Calculated mean nearest-neighbour distance and elastic constant C11 of crystals that contain tin

The table lists the calculated mean nearest-neighbour distance and elastic constant C11 of 13 crystals that contain tin. All values were obtained with PET-MAD-S 1.6+D3(BJ) in UPET.

| crystal | structure | mean nearest-neighbour distance (Å) | C11 (GPa) |
|---|---|---|---|
| TiSnSe3S | P3m1 | 2.59 | 115.8 |
| SnPbP2 | R3m | 2.56 | 75.6 |
| TiSnS4 | P3m1 | 2.50 | 137.1 |
| ZrSn4Se2S8 | P3m1 | 2.59 | 126.6 |
| SiSnC2 | R3m | 1.95 | 350.2 |
| Sn2Se3S | P3m1 | 2.67 | 111.3 |
| Si4SnC5 | R3m | 1.90 | 419.1 |
| SnSeS | P3m1 | 2.63 | 116.4 |
| Si6SnC7 | R3m | 1.89 | 420.2 |
| Sn4Se3S5 | P3m1 | 2.62 | 119.0 |
| CsSnBr3 | cubic perovskite | 3.13 | 51.6 |
| ZnSnPbSe4 | I-4 | 2.55 | 40.4 |
| Ba2ZrSnO6 | P4/mmm | 2.24 | 311.0 |

In the table, the mean nearest-neighbour distance of CsSnBr3 (3.13 Å) is the largest, and that of Si6SnC7 (1.89 Å) the smallest. The elastic constant C11 and the mean nearest-neighbour distance tend to move in opposite directions: where the elastic constant C11 is higher, the mean nearest-neighbour distance is mostly smaller. The tendency does not hold for SnSeS compared with ZnSnPbSe4. Although the elastic constant C11 of SnSeS is higher, at 116.4 GPa against 40.4 GPa, its mean nearest-neighbour distance of 2.63 Å is larger than the 2.55 Å of ZnSnPbSe4.